Calculated lattice parameter a, product of resistivity and mean free path and longitudinal speed of sound for a set of crystals with the fluorite structure

Below are 7 crystals with the fluorite structure with their lattice parameter a, product of resistivity and mean free path and longitudinal speed of sound. The values were calculated with PBE, using VASP.

| crystal | a (Å) | resistivity × mean free path (×10⁻¹⁶ Ω m²) | longitudinal speed of sound (km/s) |
|---|---|---|---|
| VH2 | 4.2107 | 7.213 | 7.97 |
| CrH2 | 4.1075 | 5.991 | 7.69 |
| CoSi2 | 5.3578 | 9.340 | 7.33 |
| MoH2 | 4.4111 | 5.693 | 6.63 |
| NiSi2 | 5.4434 | 12.360 | 6.61 |
| PtSn2 | 6.5528 | 13.946 | 3.47 |
| LiGa2 | 5.9881 | 7.310 | 3.15 |

PtSn2 has the largest product of resistivity and mean free path in the table (13.946 ×10⁻¹⁶ Ω m²). The smallest product of resistivity and mean free path belongs to MoH2 (5.693 ×10⁻¹⁶ Ω m²). On the whole, the lattice parameter a is larger where the product of resistivity and mean free path is larger.

Not every pair follows the tendency. VH2 has a larger product of resistivity and mean free path than MoH2 (7.213 ×10⁻¹⁶ Ω m² against 5.693 ×10⁻¹⁶ Ω m²), yet its lattice parameter a of 4.2107 Å is smaller than the 4.4111 Å of MoH2. For the 3 crystals that contain hydrogen, the product of resistivity and mean free path averages 6.299 ×10⁻¹⁶ Ω m². The remaining crystals average 10.739 ×10⁻¹⁶ Ω m².